For 10 crystals of space group P4/mmm, the density, volume per atom and formation energy were calculated with SevenNet-0, using SevenNet 0.13.0. The results are gathered in the table below. We should keep in mind that the mean atomic mass is taken from the formula. It is not a calculated result.

<table>
<tr><th>crystal</th><th>mean atomic mass (u)</th><th>density (g/cm³)</th><th>volume per atom (Å³)</th><th>formation energy (eV/atom)</th></tr>
<tr><td>Fe3Ni2</td><td>56.98</td><td>8.29</td><td>11.41</td><td>-0.03</td></tr>
<tr><td>Al4Ni3Pt</td><td>59.89</td><td>7.81</td><td>12.73</td><td>-0.74</td></tr>
<tr><td>Ca2MgPN</td><td>29.89</td><td>2.62</td><td>18.92</td><td>-0.94</td></tr>
<tr><td>BaSrO4</td><td>48.16</td><td>4.99</td><td>16.03</td><td>-1.89</td></tr>
<tr><td>Ba2SO</td><td>80.68</td><td>4.75</td><td>28.19</td><td>-2.17</td></tr>
<tr><td>TaClO2</td><td>62.10</td><td>5.46</td><td>18.87</td><td>-2.36</td></tr>
<tr><td>Ba2TiPbO6</td><td>62.57</td><td>7.04</td><td>14.76</td><td>-2.40</td></tr>
<tr><td>La2TiRuO6</td><td>52.28</td><td>6.92</td><td>12.54</td><td>-2.66</td></tr>
<tr><td>CaSc2HfO6</td><td>40.45</td><td>5.33</td><td>12.61</td><td>-2.82</td></tr>
<tr><td>SrCaZr2O6</td><td>40.61</td><td>4.62</td><td>14.61</td><td>-3.16</td></tr>
</table>

There is a tendency in the table for the density to be lower where the volume per atom is larger. An exception is TaClO2. Its volume per atom (18.87 Å³) is larger than that of SrCaZr2O6 (14.61 Å³), while its density (5.46 g/cm³) is higher than that of SrCaZr2O6 (4.62 g/cm³).

Although TaClO2 has the larger volume per atom, it is the denser of the two. Its atoms are heavier on average, 62.10 u against 40.61 u for SrCaZr2O6, and since density is the mean atomic mass divided by the volume per atom, this explains the difference. The volume per atom is almost the same for Ba2TiPbO6 and SrCaZr2O6, at 14.76 Å³ and 14.61 Å³. Their densities, 7.04 g/cm³ and 4.62 g/cm³, differ clearly.